These are calculated values, not measured ones: maximum zone-centre phonon frequency without LO shift, bulk modulus, Young's modulus and minimum optical phonon frequency for 15 crystals that contain palladium, computed with MACE-MPA-0 using MACE.

| crystal | max. phonon at Γ, no LO shift (cm⁻¹) | bulk modulus (GPa) | Young's modulus (GPa) | min. optical phonon at Γ (cm⁻¹) |
|---|---|---|---|---|
| NiPd2IrGe4 (Pm) | 233 | 131 | 129 | 75 |
| Co2NiPd (P2_1/m) | 262 | 185 | 214 | 98 |
| NiPd5Si3 (Amm2) | 379 | 165 | 110 | 34 |
| Fe2NiPd (P4/mmm) | 227 | 160 | 183 | 144 |
| Al7Pd3 (Im-3m) | 347 | 119 | 116 | 70 |
| Co2PdRuSi8 (Pmm2) | 364 | 161 | 64 | 70 |
| CoPdPt (I4mm) | 215 | 209 | 231 | 103 |
| Mn2Ni6Pd3Pt (Pmm2) | 241 | 174 | 202 | 76 |
| FePd4 (R-3m) | 254 | 153 | 148 | 57 |
| NiPd5Ge3 (Amm2) | 245 | 149 | 109 | 58 |
| TiFe2Pd (P4mm) | 221 | 149 | 136 | 131 |
| Co3Ni2Pd (P3m1) | 257 | 197 | 252 | 73 |
| Pd3RuSi2Ge2 (Pm) | 316 | 138 | 153 | 87 |
| PdIrRuSi6 (P3m1) | 324 | 164 | 53 | 30 |
| NbPdSi (P-62m) | 337 | 193 | 202 | 95 |

The extremes of the Young's modulus are Co3Ni2Pd at 252 GPa and PdIrRuSi6 at 53 GPa. There is a tendency for the minimum optical phonon frequency to be higher where the Young's modulus is higher. Co3Ni2Pd has a higher Young's modulus than TiFe2Pd (252 GPa vs. 136 GPa), yet the minimum optical phonon frequency of Co3Ni2Pd is lower: 73 cm⁻¹ vs. 131 cm⁻¹. Split the table into the 3 crystals that contain ruthenium and the others: the mean Young's modulus is 90 GPa for the first group and 169 GPa for the second.